# Values of band gap and volume per atom in crystals of three elements

We computed the band gap and volume per atom of 8 crystals of three elements at the r2SCAN level in VASP, and the table gathers the values.

| crystal | structure | band gap (eV) | volume per atom (Å³) |
|---|---|---|---|
| NbV3C4 | Cmmm | 0.00 | 9.55 |
| RbS3Br | R3m | 1.86 | 33.66 |
| HfMoSi4 | Cmme | 0.00 | 14.69 |
| Na7Ag2P3 | C2/m | 0.61 | 36.48 |
| TaNb3O10 | Pm | 3.09 | 17.20 |
| Co3Ni2Si10 | I4/mmm | 0.00 | 12.60 |
| Cs2NiF6 | Fm-3m | 2.36 | 19.42 |
| TaNb5N6 | P-62m | 0.00 | 10.66 |

Broadly, where the volume per atom is larger, the band gap is larger too. Compare Na7Ag2P3 and TaNb3O10. Na7Ag2P3 has the larger volume per atom, 36.48 Å³ against 17.20 Å³, yet the band gap of Na7Ag2P3, at 0.61 eV, is smaller than the 3.09 eV of TaNb3O10. Of the crystals listed, 3 contain niobium. Their volume per atom averages 12.47 Å³, against 23.37 Å³ for the remaining ones.